Computed substitution energy, change in volume per atom and distance to the site's neighbours for a set of point defects in crystals that contain oxygen

Listed below are 7 point defects in crystals that contain oxygen together with their substitution energy, change in volume per atom and distance to the site's neighbours. Each value comes from a calculation with SevenNet-0 in SevenNet 0.13.0.

| crystal | crystal structure | defect | substitution energy (eV) | change in volume (%) | mean distance to neighbours (Å) |
|---|---|---|---|---|---|
| Mg2ZnO3 | P-3m1 | N-doped, +3% biaxial strain in the (0001) plane, cell of 24 atoms | 4.425 | 0.1 | 2.140 |
| ZrHfTiGeO8 | I-4 | Nb-doped, cell of 48 atoms | 3.305 | -0.2 | 2.164 |
| Ti2GaCuO6 | R3 | Hg-doped, cell of 40 atoms | 3.178 | 3.8 | 2.334 |
| MgCdC2O6 | R-3 | Li-doped, cell of 40 atoms | 2.809 | 1.2 | 2.190 |
| MgZnO2 | Pm | Ga-doped, cell of 24 atoms | 1.137 | 2.1 | 2.080 |
| Ag2PdP2O7 | C2/c | F-doped, cell of 24 atoms | 0.435 | 3.1 | 1.791 |
| MgZnCdO3 | P3m1 | F-doped, cell of 24 atoms | -0.298 | 1.0 | 2.382 |

In this table, the change in volume per atom and the distance to the site's neighbours show no clear relation to each other. Of the crystals in the table, F-doped MgZnCdO3 has the largest distance to the site's neighbours, at 2.382 Å, and F-doped Ag2PdP2O7 has the smallest, at 1.791 Å. All defects considered here are neutral. Their energies refer to atoms exchanged with the pure elements.